Table of band gap, volume per atom and effective electron mass for crystals that contain rubidium

Listed below are 8 crystals that contain rubidium with their band gap, volume per atom and effective electron mass, as calculated with PBE in CP2K. Mean atomic masses were taken from the composition given by each formula and were not part of the calculated results.

\begin{tabular}{lrrrrr}
\hline
crystal & structure & band gap (eV) & volume per atom (Å³) & electron mass (mₑ) & mean atomic mass (u) \\
\hline
RbPbBr3 & cubic perovskite & 1.629 & 43.027 & 0.2 & 106 \\
Rb2Te & antifluorite & 1.869 & 53.374 & 0.3 & 100 \\
RbLuS2 & R-3m & 2.291 & 26.538 & 0.5 & 81 \\
RbLaHf2S6 & P4/mmm & 0.422 & 24.272 & 0.2 & 77 \\
CsRbTiCl6 & F-43m & 2.224 & 31.735 & 3.2 & 53 \\
Rb2HfF6 & P-3m1 & 7.218 & 18.213 & 0.5 & 51 \\
RbZnF3 & cubic perovskite & 3.627 & 14.844 & 0.5 & 42 \\
RbKCa2F6 & Fm-3m & 6.294 & 18.418 & 0.6 & 32 \\
\hline
\end{tabular}

The band gap ranged from 0.422 eV for RbLaHf2S6 to 7.218 eV for Rb2HfF6. The crystals with the larger band gap generally had the lower mean atomic mass. An exception was Rb2Te: its band gap of 1.869 eV was larger than the 0.422 eV of RbLaHf2S6, yet its mean atomic mass, 100 u, was higher than that of RbLaHf2S6, 77 u. A mean band gap of 5.713 eV was found for the 3 crystals that contain fluorine, compared with 1.687 eV for the remainder. PBE usually gives volumes slightly larger than measured ones, so the densities here were expected to be slightly too low.